# Calculated density of states near the Fermi level and formation energy of crystals that contain phosphorus

Calculated values of density of states near the Fermi level and formation energy for 14 crystals that contain phosphorus follow. Method: PBE. Program: VASP 6.6.1.

| crystal | DOS within 0.2 eV of the Fermi level (states/eV per atom) | formation energy (eV/atom) |
|---|---|---|
| Au2PTe3I2 (Pm) | 0.34 | -0.079 |
| Nb2BiPS4 (P-3m1) | 0.31 | -0.650 |
| Mn3Ni3BiP2 (P-6) | 0.73 | -0.235 |
| BSbP2 (R3m) | 0.30 | 0.223 |
| Co4SnP (P-6m2) | 1.02 | 0.059 |
| Ga2In2Sb3P (R3m) | 0.09 | -0.087 |
| ZnP3 (R-3m) | 0.50 | 0.041 |
| MoP4 (C2/c) | 0.09 | -0.360 |
| BiPSe2O2 (Cmmm) | 0.31 | -0.435 |
| CrSbPO (P4/nmm) | 0.47 | -0.470 |
| Mn3Ni3GeP2 (P-6) | 0.59 | -0.471 |
| ZrIrP2 (P4/nmm) | 0.44 | -0.803 |
| InPN2 (P3m1) | 0.13 | 0.412 |
| GaInP2 (C2/m) | 0.57 | 0.013 |

The formation energy and the density of states near the Fermi level show no consistent connection here. Caveat: makeability is not tested here, and some of these crystals exist only on paper.